# Band gaps for a set of crystals of space group Fmm2

Calculations with r2SCAN+rVV10 in VASP 6.6.1 were carried out for 6 crystals of space group Fmm2. The table gives the resulting band gaps. Structural relaxation was carried out separately, with PBE+D3(BJ), before the present calculations. The mean atomic mass listed in the table is not a calculated result. It follows directly from the chemical formula.

| crystal | band gap (eV) | mean atomic mass (u) |
|---|---|---|
| AlB6N7 | 3.640 | 14 |
| Cu2SiP2Cl2 | 0.462 | 41 |
| TiCu2P2Cl2 | 0.258 | 44 |
| AlB6As7 | 0.000 | 44 |
| ZrHf2TiBr4N4 | 1.747 | 73 |
| Cu2WSe2S2 | 1.301 | 76 |

The band gap ranges from 0.000 eV for AlB6As7 to 3.640 eV for AlB6N7. For these crystals, knowing the mean atomic mass gives little indication of the band gap. For the 3 entries that contain copper, the band gap averages 0.674 eV. The remaining entries average 1.796 eV.